Table of densities for crystals that contain iridium

For 9 crystals that contain iridium, the table gives the densities as calculated in the unnamed plane-wave code at the PBE level. The mean atomic mass is not a calculated result. It follows directly from the formula.

| crystal | density (g/cm³) | mean atomic mass (u) |
|---|---|---|
| PdIrSi4 (P4/mmm) | 7.17 | 68.5 |
| IrB3 (P6_3/mmc) | 9.50 | 56.2 |
| IrSe (zinc blende) | 10.46 | 135.6 |
| IrRuSi3 (P4/mmm) | 7.99 | 75.5 |
| Rb3Ir2 (Cmmm) | 4.64 | 128.2 |
| Pt6IrGe (Pm-3m) | 16.71 | 179.4 |
| Pt3Ir4 (F-43m) | 13.07 | 193.4 |
| IrSi4Ge2 (P-3m1) | 5.24 | 64.3 |
| Ir3Sn (P6_3/mmc) | 18.18 | 173.8 |

- The density ranges from 4.64 g/cm³ for Rb3Ir2 to 18.18 g/cm³ for Ir3Sn.
- Compared pair by pair, the crystal whose density is higher usually has the higher mean atomic mass too.
- IrB3 and Rb3Ir2 run counter to this tendency. The density of IrB3 (9.50 g/cm³) exceeds that of Rb3Ir2 (4.64 g/cm³), whereas the mean atomic mass of IrB3 (56.2 u) is lower than that of Rb3Ir2 (128.2 u).
- The volume per atom is 45.9 Å³ for Rb3Ir2 and 9.8 Å³ for IrB3. This difference more than makes up for the heavier atoms of Rb3Ir2, which is why Rb3Ir2 has the lower density.
- For the 3 entries that contain silicon, the mean density comes to 6.80 g/cm³. The other entries average 12.09 g/cm³.

With PBE, volumes tend to come out slightly too large, which makes the densities slightly too low.